Computed elastic constant C33, bulk modulus and band gap for crystals of 5 elements

All elastic constant C33, bulk modulus and band gap values for the 7 crystals of 5 elements below were calculated in the unnamed code at the PBEsol level.

```
crystal        structure  C33 (GPa)  bulk modulus (GPa)  band gap (eV)
BaSrHfTiO6        P4/nmm      345.8              173.91          1.852
AlGaIn2Cd2O8         R3m      272.8              158.91          0.847
Rb2KTa2NbO9         P3m1      261.4              139.93          2.190
Ti2Al2Cu2PtIr      P-4m2      209.3              187.43          0.000
ZrTiSnPbO6           R3m      194.4              130.72          2.041
BaGaBO3F2          P-62c       88.4               75.11          5.203
Sr2Ti2P2OF2       I4/mmm      103.5               87.63          0.000
```

The bulk modulus ranges from 75.11 GPa for BaGaBO3F2 up to 187.43 GPa for Ti2Al2Cu2PtIr. The bulk modulus and the elastic constant C33 tend to rise together: where the bulk modulus is higher, the elastic constant C33 is mostly higher too. The tendency does not hold for every pair. Ti2Al2Cu2PtIr has the higher bulk modulus (187.43 GPa against 158.91 GPa for AlGaIn2Cd2O8), yet its elastic constant C33 of 209.3 GPa is lower than that of AlGaIn2Cd2O8, at 272.8 GPa.